The distance to the site's neighbours, maximum gap near the Fermi level and change in volume per atom given here for 15 point defects in crystals that contain aluminium were obtained by calculation, using PBEsol as implemented in the unnamed plane-wave code.

```
crystal     crystal structure                      defect  mean distance to neighbours (Å)  max. gap near the Fermi level (eV)  change in volume (%)
LaAlO3                   R-3c  Zn-doped, cell of 70 atoms                             2.00                                 3.9                   0.9
TaNbAl2O8                  Cm  Zn-doped, cell of 36 atoms                             2.03                                 3.3                   1.5
Al2O3                    R-3c  Ir-doped, cell of 40 atoms                             2.03                                 3.3                   1.9
ScAl2InO6                  R3  Zn-doped, cell of 40 atoms                             2.06                                 3.3                   1.9
Al5Ga3AsP7                R3m   B-doped, cell of 48 atoms                             2.06                                 1.2                  -2.0
Al2GaB2N5                 R3m  Cd-doped, cell of 40 atoms                             2.07                                 2.1                   1.7
GaAlN2                     Cm                    11.1% Sn                             2.11                                 2.3                   3.1
Al3GaO6                    Cm   H-doped, cell of 40 atoms                             2.14                                 3.9                   1.9
ScAlN2                   C2/m   C-doped, cell of 48 atoms                             2.15                                 0.6                   0.5
Mg2AlAgS4               I-42m  Cu-doped, cell of 40 atoms                             2.29                                 2.1                  -1.3
Al2Ga3As5                 R3m   P-doped, cell of 40 atoms                             2.39                                 0.8                  -0.6
AlGa5As3P3                 Cm  Ge-doped, cell of 36 atoms                             2.40                                 0.8                   0.1
BaAl2Se2S2               Cccm                      25% As                             2.45                                 2.4                   0.0
Mg2AlAgTe4              I-42m   S-doped, cell of 40 atoms                             2.46                                 1.6                  -1.9
AlGa7As8                   Pm  Te-doped, cell of 32 atoms                             2.69                                 0.5                   2.3
```

- In most cases, a crystal whose distance to the site's neighbours is larger has a maximum gap near the Fermi level that is smaller, although there are exceptions.
- Compare BaAl2Se2S2 with 25% As with B-doped Al5Ga3AsP7. Although BaAl2Se2S2 with 25% As has the larger distance to the site's neighbours (2.45 Å, against 2.06 Å for B-doped Al5Ga3AsP7), its maximum gap near the Fermi level of 2.4 eV is larger than the 1.2 eV of B-doped Al5Ga3AsP7.
- Another case is S-doped Mg2AlAgTe4, whose distance to the site's neighbours of 2.46 Å is larger than the 2.15 Å of C-doped ScAlN2, while its maximum gap near the Fermi level, 1.6 eV, is larger than the 0.6 eV of C-doped ScAlN2.
- The mean distance to the site's neighbours is 2.05 Å for the 5 crystals that contain oxygen and 2.31 Å for all the others.
- The distance to the site's neighbours hardly separates H-doped Al3GaO6 (2.14 Å) from C-doped ScAlN2 (2.15 Å), whereas the maximum gap near the Fermi level does: 3.9 eV for H-doped Al3GaO6 and 0.6 eV for C-doped ScAlN2.